Point defects in crystals that contain silver, calculated change in volume per atom and distance to the site's neighbours

The table below lists the change in volume per atom and distance to the site's neighbours of 12 point defects in crystals that contain silver, calculated with PBEsol in the unnamed plane-wave code.

| crystal | crystal structure | defect | change in volume (%) | mean distance to neighbours (Å) |
|---|---|---|---|---|
| AlCd2AgTe4 | Amm2 | 25% Fe | -3.366 | 2.60 |
| Ag2SnTe2Se | Cm | Cu-doped, cell of 36 atoms | -1.251 | 2.52 |
| ScZrAgSe4 | Imma | Al-doped, cell of 28 atoms | -1.001 | 2.57 |
| In4CuAg | I422 | 6.25% Ge | -0.976 | 3.23 |
| In3Ag4Au | P-6m2 | Mg-doped, cell of 32 atoms | -0.854 | 3.20 |
| Ag3Pt | Cu3Au type | Ni-doped, cell of 32 atoms | -0.712 | 2.80 |
| Ag4SO | P-43m | N-doped, cell of 24 atoms | -0.679 | 1.99 |
| KAgO | I4/mmm | Mn-doped, cell of 36 atoms | -0.106 | 1.84 |
| Ag3Au | I4/mmm | Hg-doped, cell of 32 atoms | 0.577 | 2.90 |
| InAgSe2 | P4/nmm | Hg-doped, cell of 32 atoms | 0.834 | 2.87 |
| InCd2AgS4 | I-42m | Pb-doped, cell of 40 atoms | 1.151 | 2.66 |
| Ag5HgSn2 | Pm | 5% Pb | 3.696 | 3.18 |

Sorting by the distance to the site's neighbours does not put the change in volume per atom in any recognisable order here. The largest distance to the site's neighbours belongs to In4CuAg with 6.25% Ge, at 3.23 Å. The smallest belongs to Mn-doped KAgO, at 1.84 Å.

Compare In4CuAg with 6.25% Ge (distance to the site's neighbours 3.23 Å, change in volume per atom -0.976 %) with Ag5HgSn2 with 5% Pb (distance to the site's neighbours 3.18 Å, change in volume per atom 3.696 %): close in the first, clearly apart in the second. For the 4 entries that contain indium, the distance to the site's neighbours averages 2.99 Å. The remaining entries average 2.55 Å.